We ran vdW-DF3-opt1 calculations in Quantum ESPRESSO for 7 crystals of space group R-3m that contain oxygen, and the table gives their mean nearest-neighbour distance, band gap and density.

<table>
<tr><th>crystal</th><th>mean nearest-neighbour distance (Å)</th><th>band gap (eV)</th><th>density (g/cm³)</th></tr>
<tr><td>PdIrO2</td><td>2.02</td><td>0.00</td><td>10.998</td></tr>
<tr><td>PdRuO2</td><td>2.02</td><td>0.00</td><td>8.795</td></tr>
<tr><td>SrTl2O2</td><td>2.54</td><td>1.62</td><td>8.620</td></tr>
<tr><td>PdRhO2</td><td>2.00</td><td>0.00</td><td>8.397</td></tr>
<tr><td>CoPdO2</td><td>1.91</td><td>0.00</td><td>8.114</td></tr>
<tr><td>BaZnO2</td><td>1.98</td><td>2.43</td><td>4.489</td></tr>
<tr><td>SrZnO2</td><td>1.93</td><td>2.39</td><td>4.174</td></tr>
</table>

There is a tendency for the mean nearest-neighbour distance to be larger in crystals whose density is higher. Compare PdIrO2 with SrTl2O2. With 10.998 g/cm³, PdIrO2 has a higher density than SrTl2O2 (8.620 g/cm³), and still its mean nearest-neighbour distance of 2.02 Å is smaller than that of SrTl2O2, which is 2.54 Å. SrTl2O2 tops the table in mean nearest-neighbour distance with 2.54 Å, while CoPdO2 comes last with 1.91 Å.